Table of shear modulus and maximum zone-centre phonon frequency without LO shift for crystals that contain scandium

We calculate the shear modulus and maximum zone-centre phonon frequency without LO shift of 14 crystals that contain scandium with MACE-MPA-0 in MACE 0.3.16, and the table below gives the results.

| crystal | structure | shear modulus (GPa) | max. phonon at Γ, no LO shift (cm⁻¹) |
|---|---|---|---|
| Sc3AlN4 | C2/m | 147.18 | 642 |
| ScInN2 | P4/mmm | 115.37 | 467 |
| ScGaIn4N6 | C2/m | 84.77 | 550 |
| Lu2ScAlO6 | P-6m2 | 75.39 | 783 |
| ScSbO4 | I4_1/amd | 50.63 | 812 |
| ScSiO | R-3m | 45.88 | 358 |
| Sc5PtSb3 | P6_3/mcm | 39.96 | 227 |
| Sc5NiSb3 | P6_3/mcm | 37.70 | 219 |
| YSc2Al2As5 | R3m | 36.55 | 248 |
| Sc2CoPb | P4/mmm | 30.78 | 223 |
| CaScSi | P4/nmm | 29.18 | 245 |
| MgSc2Si2O8 | P-3c1 | 27.68 | 1062 |
| Sc2ZnSnO6 | P-6m2 | 23.46 | 633 |
| Lu2ScGaS6 | P-6m2 | 22.64 | 366 |

The maximum zone-centre phonon frequency without LO shift ranges from 219 cm⁻¹ for Sc5NiSb3 to 1062 cm⁻¹ for MgSc2Si2O8. No clear tendency connects maximum zone-centre phonon frequency without LO shift and shear modulus in the table. We split the table into the 5 crystals that contain oxygen and the others. The mean maximum zone-centre phonon frequency without LO shift is 730 cm⁻¹ for the first group and 354 cm⁻¹ for the second.